### Calculated longitudinal speed of sound and density for crystals of space group C2/m

The table lists the longitudinal speed of sound and density of 12 crystals of space group C2/m, as calculated with PET-OMAD-S in UPET. The mean atomic mass column follows directly from the formula, not from the calculations.

```
crystal	longitudinal speed of sound (km/s)	mean atomic mass (u)	density (g/cm³)
K4Ag2AsP	3.3	60	3.5
LaSc6GaN8	7.9	37	5.2
Y3Sc4N7	8.3	39	5.2
Sc5In2N7	7.9	39	5.7
Y9Sc2InN12	7.4	49	6.0
MoP2	7.2	53	6.1
BaGe2Pb	2.8	122	7.4
Pb6Te2SeS3	3.1	139	8.1
Zr5HfN6	7.1	60	8.5
Zr2HfN3	6.8	67	9.6
Ag2Mo3	5.1	101	10.7
Hf3Ti2MoN6	6.6	68	10.7
```

Crystals with a higher mean atomic mass tend to have a lower longitudinal speed of sound. An exception is Hf3Ti2MoN6: its mean atomic mass is higher than that of K4Ag2AsP (68 u against 60 u), yet its longitudinal speed of sound is higher (6.6 km/s against 3.3 km/s). The 7 crystals that contain nitrogen have a mean longitudinal speed of sound of 7.4 km/s, the others one of 4.3 km/s. Y3Sc4N7 has the highest longitudinal speed of sound of the table, 8.3 km/s, and BaGe2Pb the lowest, 2.8 km/s.